### Table of Poisson's ratio, bulk modulus, elastic constant C11 and volume per atom for crystals that contain oxygen

Below are calculated values of the Poisson's ratio, bulk modulus, elastic constant C11 and volume per atom for 14 crystals that contain oxygen. The method is r2SCAN, and the program is VASP 6.6.1.

| crystal | structure | Poisson's ratio | bulk modulus (GPa) | C11 (GPa) | volume per atom (Å³) |
|---|---|---|---|---|---|
| CdO | P4_2/mnm | 0.437 | 90.8 | 88.82 | 17.206 |
| MgAl4PbO8 | F-43m | 0.383 | 183.9 | 239.63 | 10.684 |
| CaWO3 | cubic perovskite | 0.381 | 216.1 | 427.40 | 12.323 |
| La2O3 | P-3m1 | 0.355 | 122.9 | 211.12 | 16.379 |
| ScGaCu2O4 | P-3m1 | 0.349 | 159.5 | 229.34 | 11.905 |
| HfO2 | P4_2/nmc | 0.346 | 208.8 | 407.75 | 10.928 |
| Al2CuAgO4 | P-6m2 | 0.326 | 182.0 | 322.02 | 10.453 |
| BaCaNb2O6 | Fm-3m | 0.300 | 189.0 | 359.30 | 13.296 |
| TaPbNO2 | P4/mmm | 0.269 | 217.5 | 416.01 | 13.368 |
| GeO2 | P4_2/mnm | 0.265 | 270.3 | 345.33 | 9.347 |
| RbClO3 | R3m | 0.260 | 21.5 | 43.92 | 17.119 |
| Al4CN2O | I-42m | 0.254 | 189.3 | 259.89 | 10.773 |
| Ba2ZrTiO6 | P4mm | 0.235 | 150.6 | 309.69 | 14.064 |
| MnO2 | Fd-3m | 0.233 | 116.1 | 187.12 | 10.849 |

The elastic constant C11 ranges from 43.92 GPa for RbClO3 to 427.40 GPa for CaWO3. Crystals with a higher bulk modulus mostly have a higher elastic constant C11 as well. There are exceptions. The tendency fails for MgAl4PbO8 and Ba2ZrTiO6. Of the two, MgAl4PbO8 has the higher bulk modulus, with 183.9 GPa against 150.6 GPa. But the elastic constant C11 of MgAl4PbO8 is lower: 239.63 GPa against 309.69 GPa. GeO2 and CaWO3 also depart from the trend. With 270.3 GPa, GeO2 has a higher bulk modulus than CaWO3, which has 216.1 GPa. The elastic constant C11 of GeO2 (345.33 GPa) is still lower than the elastic constant C11 of CaWO3 (427.40 GPa).